### Computed mean nearest-neighbour distance and minimum direct gap across films with (111) faces

The table below lists the mean nearest-neighbour distance and minimum direct gap of 8 films with (111) faces, all calculated with PBE in CP2K.

```
crystal        crystal structure                    film  mean nearest-neighbour distance (Å)  minimum direct gap (eV)
CaICl(111)                     –   8 Å, I at the surface                               2.9985                     4.50
CaBrCl(111)                    –  8 Å, Br at the surface                               2.9408                     5.00
CaCl2(111)                     –  8 Å, Cl at the surface                               2.9037                     5.31
Cs2TeCl6(111)              Fm-3m                  12.5 Å                               2.8448                     2.82
CaClF(111)                     –   8 Å, F at the surface                               2.8017                     4.92
K2PtBr6(111)               Fm-3m                   5.8 Å                               2.7114                     1.61
CaF2(111)               fluorite                   9.4 Å                               2.3878                     6.91
CeO2(111)               fluorite                  12.5 Å                               2.3550                     1.86
```

The minimum direct gap ranges from 1.61 eV for K2PtBr6(111) up to 6.91 eV for CaF2(111). A plot of the minimum direct gap against the mean nearest-neighbour distance would show the points scattered without a clear trend. The 5 crystals that contain calcium have a mean minimum direct gap of 5.33 eV, while the others average 2.10 eV.